I ran r2SCAN calculations in the unnamed plane-wave code for 12 chlorine-doped crystals. The table gives their maximum gap near the Fermi level, distance to the site's neighbours and substitution energy.

```
crystal     crystal structure                             defect  max. gap near the Fermi level (eV)  mean distance to neighbours (Å)  substitution energy (eV)
GeSnSeS3                 C2/m         Cl-doped, cell of 24 atoms                                0.41                             2.79                      -0.9
MgCu2SiSe4             Pmn2_1         Cl-doped, cell of 32 atoms                                0.69                             2.59                       0.6
Ba2LaRuO6                 R-3         Cl-doped, cell of 30 atoms                                0.73                             2.42                       1.4
Zn2GaAgSe4              I-42m         Cl-doped, cell of 32 atoms                                1.01                             2.66                       1.0
Cd8Se3S5                 P3m1         Cl-doped, cell of 48 atoms                                1.03                             2.80                       0.6
Cd3SeS2                  P3m1         Cl-doped, cell of 24 atoms                                1.03                             2.78                       0.6
Cd3Se2S                    Cm         Cl-doped, cell of 36 atoms                                1.13                             2.81                       0.7
BiSbTeSe2                   –  Cl-doped, sheet, cell of 35 atoms                                1.19                             3.32                      -0.8
ZnCd5Se2S4                 Cm         Cl-doped, cell of 24 atoms                                1.34                             2.75                       0.8
SrSnO3                   Imma         Cl-doped, cell of 40 atoms                                2.04                             2.46                       3.8
ZnWO4                    P2/c         Cl-doped, cell of 24 atoms                                2.56                             2.28                       3.4
MgZnO2                   R-3m         Cl-doped, cell of 28 atoms                                3.05                             2.42                       5.5
```

Substitution energy and distance to the site's neighbours mostly move in opposite directions. Where the substitution energy is higher, the distance to the site's neighbours is usually smaller. Compare Cl-doped Cd3Se2S with Cl-doped GeSnSeS3. Cl-doped Cd3Se2S has the higher substitution energy of the two, 0.7 eV against -0.9 eV. Its distance to the site's neighbours is still larger, 2.81 Å against 2.79 Å. Averaged over the 8 crystals that contain selenium, the substitution energy is 0.3 eV. For the rest it is 3.5 eV. The substitution energy of Cl-doped MgZnO2 is the highest here, 5.5 eV. The substitution energy of Cl-doped GeSnSeS3 is the lowest, -0.9 eV.

The defects are neutral. Their energies are for atoms exchanged with the pure elements.